Below are 12 crystals that contain antimony. We calculated their band gap, formation energy and mean nearest-neighbour distance with MS2, using GPAW 26.7.0. Whether all of these crystals can be made is not clear from these calculations. Some of them exist only on paper.

| crystal | structure | band gap (eV) | formation energy (eV/atom) | mean nearest-neighbour distance (Å) |
|---|---|---|---|---|
| SbHF2 | P4/mmm | 0.0 | -1.17 | 2.1141 |
| AlGaSbP | P3m1 | 0.0 | -0.25 | 2.4538 |
| In4SbAs3 | P-43m | 0.0 | -0.18 | 2.6680 |
| Ga4SbAs3 | P-43m | 0.4 | -0.27 | 2.4970 |
| Ga3SbAs2 | I-4m2 | 0.4 | -0.24 | 2.5065 |
| GaAlSb2 | P3m1 | 0.5 | -0.18 | 2.6530 |
| NbFeSb | half-Heusler | 0.7 | -0.36 | 2.5508 |
| MgGeSbAs | I2_12_12_1 | 0.7 | -0.18 | 2.5495 |
| VFeSb | half-Heusler | 0.8 | -0.23 | 2.4825 |
| Al4Sb2AsP | I-42m | 1.1 | -0.41 | 2.4811 |
| Mg2Ge2SbAs2P | C2 | 1.2 | -0.27 | 2.4482 |
| AlSb | wurtzite | 1.4 | -0.23 | 2.6663 |

SbHF2 has the smallest mean nearest-neighbour distance of all entries. In4SbAs3 has the largest mean nearest-neighbour distance. Crystals with a larger mean nearest-neighbour distance tend to have a higher formation energy as well. Not all crystals follow it. NbFeSb has a larger mean nearest-neighbour distance than VFeSb, 2.5508 Å versus 2.4825 Å. Its formation energy, however, is lower: -0.36 eV/atom versus -0.23 eV/atom. AlSb and MgGeSbAs are also an exception. AlSb has the larger mean nearest-neighbour distance (2.6663 Å against 2.5495 Å). But its formation energy is lower: -0.23 eV/atom against -0.18 eV/atom.